The elastic constant C11, minimum optical phonon frequency and elastic constant C12 of crystals that contain oxygen

None of the values in this table are measured. The elastic constant C11, minimum optical phonon frequency and elastic constant C12 of these 7 crystals that contain oxygen come from SevenNet-0 calculations carried out in SevenNet 0.13.0.

| crystal | C11 (GPa) | min. optical phonon at Γ (cm⁻¹) | C12 (GPa) |
|---|---|---|---|
| Cs2BaV4O12 (P4/mmm) | 65 | 19 | 29.12 |
| BaHfO2F2 (R3m) | 137 | 61 | 120.12 |
| LuScO3 (P-3m1) | 269 | 67 | 171.07 |
| LiZn5O3F5 (R3m) | 146 | 68 | 79.48 |
| Mn2CuO3 (I4/mmm) | 243 | 86 | 115.71 |
| Mg4SiGeO8 (I-4) | 119 | 115 | 79.15 |
| ScAlO3 (R3m) | 290 | 201 | 145.94 |

The highest elastic constant C12 in the table belongs to LuScO3, at 171.07 GPa, and the lowest to Cs2BaV4O12, at 29.12 GPa. On the whole, elastic constant C11 and elastic constant C12 move in the same direction here. Crystals with a higher elastic constant C11 mostly show a higher elastic constant C12. The tendency does not hold everywhere. Take LiZn5O3F5 and BaHfO2F2: LiZn5O3F5 has the higher elastic constant C11, 146 GPa against 137 GPa, but its elastic constant C12 of 79.48 GPa is lower than the 120.12 GPa of BaHfO2F2.